### Change in volume per atom, distance to the site's neighbours and density of states near the Fermi level for a set of point defects in crystals that contain nitrogen

This entry covers 13 point defects in crystals that contain nitrogen. Their change in volume per atom, distance to the site's neighbours and density of states near the Fermi level were calculated with PBEsol, using VASP.

| crystal | crystal structure | defect | change in volume (%) | mean distance to neighbours (Å) | DOS within 0.4 eV of the Fermi level (states/eV per atom) |
|---|---|---|---|---|---|
| ZrMoN2 | P-6m2 | 25% Hf | -0.41 | 2.262 | 0.53 |
| TaN | WC type | 25% Nb | -0.01 | 2.222 | 0.09 |
| Ti4CN3 | Pm-3m | 12.5% Nb | 1.66 | 2.158 | 0.37 |
| Nb2Mo2CN3 | P3m1 | 25% V | -2.58 | 2.112 | 0.45 |
| ZrTiN2 | P-6m2 | 11.1% Ta | -0.72 | 2.179 | 0.32 |
| Y2PN | R-3m | La-doped, cell of 28 atoms | 1.71 | 2.706 | 0.16 |
| ZrWN2 | P-6m2 | C-doped, cell of 32 atoms | 0.31 | 2.124 | 0.37 |
| ZrHfCN | R3m | 6.25% Pb | 1.04 | 2.438 | 0.18 |
| WMoN2 | P3m1 | 12.5% S | 4.90 | 2.487 | 0.47 |
| ZrNbCN | P3m1 | 25% O | 0.19 | 2.304 | 0.31 |
| AlGa3PN3 | P3m1 | 16.7% Si | -0.97 | 1.978 | 0.13 |
| TaW2N3 | P-6m2 | 5.56% O | 0.88 | 2.327 | 0.37 |
| Ti2CN | R-3m | 6.25% Pb | 3.15 | 2.281 | 0.31 |

The density of states near the Fermi level and the distance to the site's neighbours show no clear relation in this table. The mean density of states near the Fermi level is 0.48 states/eV per atom for the 3 crystals that contain molybdenum. It is 0.26 states/eV per atom for the remaining ones. Of all entries, ZrMoN2 with 25% Hf shows the highest density of states near the Fermi level (0.53 states/eV per atom). The lowest density of states near the Fermi level belongs to TaN with 25% Nb (0.09 states/eV per atom).